Listed below are the calculated formation energy, mean nearest-neighbour distance and minimum optical phonon frequency of 7 crystals of four elements. All values come from SevenNet-0 calculations carried out in SevenNet.

\begin{tabular}{lrrrr}
\hline
crystal & structure & formation energy (eV/atom) & mean nearest-neighbour distance (Å) & min. optical phonon at Γ (cm⁻¹) \\
\hline
CoPtIr2Si4 & Pm & -0.69 & 2.366 & 66 \\
MgZr4ZnO10 & Amm2 & -3.01 & 2.052 & 66 \\
Ba3Hf2TaO9 & P4/mmm & -3.25 & 2.257 & 63 \\
Ga2In4As5P & C2 & -0.26 & 2.557 & 53 \\
MgCoNi2C & P4/mmm & -0.13 & 2.050 & -46 \\
ErTaS2O2 & R-3m & -1.93 & 2.287 & -148 \\
Zr3SnPb2O9 & P-3m1 & -2.38 & 2.219 & -163 \\
\hline
\end{tabular}

There is no clear tendency linking the minimum optical phonon frequency to the formation energy here. Where the table gives a negative phonon frequency, the frequency is in fact imaginary. This means the structure cannot be regarded as stable in this form. Calculations of this sort leave open whether all these crystals can be made. Some of them have so far existed only on paper.